**The band gaps of crystals that contain aluminium from calculation**

This table holds calculated band gaps for 10 crystals that contain aluminium. The calculations used LDA and were run in GPAW. I took the structures from an earlier relaxation with r2SCAN+D3(BJ). Unlike the other columns, the mean atomic mass follows from the formula alone and needs no calculation.

```
crystal     structure  band gap (eV)  mean atomic mass (u)
Al2As3P4N3       P3m1           0.00                  37.1
NbAlTe2Se2      P-6m2           0.00                  88.8
AlB2PN2          P3m1           0.00                  17.9
AlIn7Se8           Cm           0.38                  91.4
AlBAs2           Pmm2           0.38                  46.9
AlBP2            Pmm2           0.50                  24.9
Al3InSe4           Cm           1.08                  64.0
Al2GaTe3         C2/m           1.28                  84.4
AlTe             C2/m           1.42                  77.3
AlBN2            Pmm2           2.44                  16.5
```

The band gap does not follow the mean atomic mass in any clear way here. For the crystals that contain phosphorus, 3 in all, the mean band gap comes to 0.17 eV, against 1.00 eV for the remaining ones. Along AlBN2 2.44 eV, AlBP2 0.50 eV, AlBAs2 0.38 eV, where one element moves down its group, the band gap falls step by step.

I note that some of these crystals exist only on paper, and the calculations do not tell whether they can be made.